# Table of maximum atomic spin moment, volume per atom and minimum optical phonon frequency for crystals that contain aluminium

Calculated values of the maximum atomic spin moment, volume per atom and minimum optical phonon frequency for 6 crystals that contain aluminium are collected in the table. The calculations used PBEsol in the unnamed code.

| crystal | structure | max. spin moment of an atom (μB) | volume per atom (Å³) | min. optical phonon at Γ (cm⁻¹) |
|---|---|---|---|---|
| AlFeCo2 | Heusler | 2.7 | 11.13 | 248.81 |
| MnAlRu2 | Heusler | 2.4 | 12.85 | 239.02 |
| EuAl2GaAs | P3m1 | 6.7 | 21.58 | 84.31 |
| Al2Co | CdI2 type | 0.4 | 13.31 | 173.89 |
| Mn3AlPt4 | Im-3m | 3.8 | 14.47 | 38.88 |
| Y2Mn2AlSb | Amm2 | 2.8 | 20.34 | 102.29 |

EuAl2GaAs has the largest volume per atom in the table, 21.58 Å³, and AlFeCo2 the smallest, 11.13 Å³. On the whole, the minimum optical phonon frequency is lower where the volume per atom is larger. Compare EuAl2GaAs with Mn3AlPt4. The volume per atom of EuAl2GaAs is larger (21.58 Å³ against 14.47 Å³), while its minimum optical phonon frequency is higher (84.31 cm⁻¹ against 38.88 cm⁻¹).